**Films with (11-20) faces compared by mean nearest-neighbour distance and surface energy**

The table below lists the mean nearest-neighbour distance and surface energy of 6 films with (11-20) faces, all calculated with PET-OMAD-S in UPET.

| crystal | crystal structure | film | mean nearest-neighbour distance (Å) | surface energy (J/m²) |
|---|---|---|---|---|
| Cd2TeSe(11-20) | P3m1 | 4.5 Å | 2.62 | 0.22 |
| MoSi2(11-20) | P6_222 | 6.1 Å | 2.50 | 2.36 |
| Cd2SeS(11-20) | P3m1 | 4.3 Å | 2.48 | 0.30 |
| MgZnSe2(11-20) | P3m1 | 6.2 Å | 2.43 | 0.40 |
| TaN(11-20) | WC type | 10.2 Å | 2.15 | 3.05 |
| HfTaN2(11-20) | P-6m2 | 6.0 Å | 2.08 | 2.48 |

TaN(11-20) tops the list for surface energy with 3.05 J/m², while Cd2TeSe(11-20) comes last with 0.22 J/m². As a rule, the mean nearest-neighbour distance falls as the surface energy rises in this table. Not every pair fits. With a surface energy of 2.36 J/m², MoSi2(11-20) is ahead of Cd2SeS(11-20) at 0.30 J/m², but its mean nearest-neighbour distance of 2.50 Å is larger than the 2.48 Å of Cd2SeS(11-20). For surface energy, the 3 crystals that contain selenium average 0.31 J/m², against 2.63 J/m² for the others.